Below you will find 9 crystals that contain oxygen, together with their effective electron mass and minimum direct gap. These numbers were calculated using SIESTA and PBE+U. These calculations start from crystal structures that had been relaxed with another method, namely r2SCAN. The mean atomic mass is included for comparison. It follows from the formula rather than from the calculations.

```
crystal             electron mass (mₑ)  minimum direct gap (eV)  mean atomic mass (u)
Mg2TiSiO6 (R3)                    2.27                    3.887                  22.1
KScTi2O6 (Pmm2)                   1.54                    3.584                  27.6
TiO2 (P3_121)                     1.43                    3.985                  26.6
TaNb2VO10 (Pm)                    0.98                    1.494                  41.3
SrTiAl2O6 (P4/mmm)                0.97                    1.007                  28.5
Ba3Ti2SnO9 (Amm2)                 0.89                    2.725                  51.4
AlInCu2O4 (P2/m)                  0.50                    1.344                  41.6
SrAl2SnO6 (I-42m)                 0.32                    0.992                  35.6
KScSn2O6 (Pmm2)                   0.30                    1.685                  41.7
```

The minimum direct gap ranges from 0.992 eV for SrAl2SnO6 up to 3.985 eV for TiO2. In most cases, a crystal whose minimum direct gap is larger also has a larger effective electron mass. Compared with SrTiAl2O6, KScSn2O6 has the larger minimum direct gap (1.685 eV against 1.007 eV), yet its effective electron mass of 0.30 mₑ is smaller than the 0.97 mₑ of SrTiAl2O6. Comparing Ba3Ti2SnO9 with TaNb2VO10 gives another counter-example. Of the two, Ba3Ti2SnO9 has the larger minimum direct gap, 2.725 eV rather than 1.494 eV, and yet the effective electron mass of Ba3Ti2SnO9, 0.89 mₑ, is smaller than the 0.98 mₑ found for TaNb2VO10.